Listed here are the volume per atom and density of 8 crystals of space group Imma, as obtained from PET-OMAD-S calculations run in UPET 0.3.1. The mean atomic mass is given by the formula of each crystal and was not computed.

| crystal | mean atomic mass (u) | volume per atom (Å³) | density (g/cm³) |
|---|---|---|---|
| MgAlGaO4 | 26.4 | 10.0 | 4.39 |
| Ca3SiO | 32.9 | 20.2 | 2.70 |
| MgZnSnO4 | 38.9 | 11.7 | 5.51 |
| SiGe2 | 57.8 | 21.7 | 4.41 |
| WSnS4 | 71.8 | 22.2 | 5.38 |
| SnSeS | 76.6 | 24.5 | 5.20 |
| WSnSe4 | 103.1 | 25.1 | 6.83 |
| WSnTe4 | 135.5 | 31.3 | 7.19 |

The volume per atom ranges from 10.0 Å³ for MgAlGaO4 to 31.3 Å³ for WSnTe4. As a rule, the volume per atom is larger where the mean atomic mass is higher, though the rule is not strict. The tendency does not hold for MgZnSnO4 and Ca3SiO. With 38.9 u against 32.9 u, MgZnSnO4 has the higher mean atomic mass, but with 11.7 Å³ against 20.2 Å³, its volume per atom is smaller. The 3 crystals that contain oxygen have a mean volume per atom of 14.0 Å³. For the others, the mean is 25.0 Å³.